### Comparing outward shift of the neighbours and maximum shift of a host atom across point defects in crystals that contain phosphorus

The table lists the outward shift of the neighbours and maximum shift of a host atom of 8 point defects in crystals that contain phosphorus. We calculate all values with SevenNet-l3i5 in SevenNet.

```
crystal	crystal structure	defect	mean outward shift of neighbours (Å)	max. shift of a host atom (Å)
AlB4PN4	R3m	P vacancy, cell of 39 atoms	-0.10	0.333
Al4PN3	Pm	N-on-P antisite, +1.5% biaxial strain in the (001) plane, cell of 32 atoms	-0.28	0.311
Ga2InSb2P	Imm2	Sb-on-Ga antisite (next to 2 P and 2 Sb), cell of 30 atoms	0.21	0.357
Ga3AsP2	P3m1	As-on-P antisite (site 2 of 2), cell of 24 atoms	0.07	0.074
Al2PN	P3m1	P vacancy, −2% biaxial strain in the (0001) plane, cell of 35 atoms	-0.19	0.319
Ga4AsPN2	P3m1	Ga vacancy (next to 3 N), cell of 31 atoms	0.24	0.243
Al2In5P5N2	Imm2	P-on-N antisite (next to 2 Al and 2 In), cell of 28 atoms	0.30	0.347
In3As2P	P3m1	P vacancy, cell of 23 atoms	-0.38	1.095
```

The maximum shift of a host atom ranges from 0.074 Å for the As-on-P antisite in Ga3AsP2 up to 1.095 Å for the P vacancy in In3As2P. Sorting the crystals by outward shift of the neighbours does not bring the maximum shift of a host atom into any clear order.